For 19 crystals that contain bismuth, the minimum direct gaps were calculated with PBE0@PBE using GPAW. The results are given in the table. Structural relaxation was carried out beforehand with PBE+D3(BJ). The column of mean atomic masses follows from the formulas and requires no calculation of the crystals.

<table>
<tr><th>crystal</th><th>structure</th><th>mean atomic mass (u)</th><th>minimum direct gap (eV)</th></tr>
<tr><td>BiI</td><td>C2/m</td><td>167.9</td><td>1.57</td></tr>
<tr><td>Bi2Te3</td><td>R-3m</td><td>160.2</td><td>0.97</td></tr>
<tr><td>Bi4Te5Se</td><td>Pm</td><td>155.3</td><td>1.18</td></tr>
<tr><td>Bi3SbTe6</td><td>R-3m</td><td>151.4</td><td>0.93</td></tr>
<tr><td>BiI3</td><td>R-3</td><td>147.4</td><td>3.68</td></tr>
<tr><td>Bi2TeSe2</td><td>R-3m</td><td>140.7</td><td>1.48</td></tr>
<tr><td>Bi2I3Br3</td><td>Cm</td><td>129.8</td><td>3.63</td></tr>
<tr><td>Bi2Sb2Te4SeS</td><td>Cm</td><td>128.3</td><td>1.04</td></tr>
<tr><td>BiTeCl</td><td>P6_3mc</td><td>124.0</td><td>2.37</td></tr>
<tr><td>InBiSe3</td><td>R3m</td><td>112.1</td><td>1.45</td></tr>
<tr><td>BiSBr</td><td>Pnma</td><td>107.0</td><td>3.42</td></tr>
<tr><td>Bi2S3</td><td>R-3m</td><td>102.8</td><td>1.62</td></tr>
<tr><td>Bi3SbS6</td><td>R-3m</td><td>94.1</td><td>1.38</td></tr>
<tr><td>BiSCl</td><td>Pnma</td><td>92.2</td><td>3.19</td></tr>
<tr><td>BiClO</td><td>Pnma</td><td>86.8</td><td>5.10</td></tr>
<tr><td>CdBiClO2</td><td>P2_1/m</td><td>77.8</td><td>4.91</td></tr>
<tr><td>BiAsN2F2</td><td>C2/c</td><td>58.3</td><td>3.93</td></tr>
<tr><td>TaBiF8</td><td>Cmmm</td><td>54.2</td><td>5.79</td></tr>
<tr><td>BiPF10</td><td>P-1</td><td>35.8</td><td>4.80</td></tr>
</table>

Crystals with a higher mean atomic mass tend to have a smaller minimum direct gap, although not without exception. Compared with Bi3SbS6, BiI3 has a higher mean atomic mass (147.4 u against 94.1 u) and nevertheless a larger minimum direct gap (3.68 eV against 1.38 eV). A mean minimum direct gap of 4.84 eV is found for the 3 crystals that contain fluorine, and one of 2.37 eV for the rest.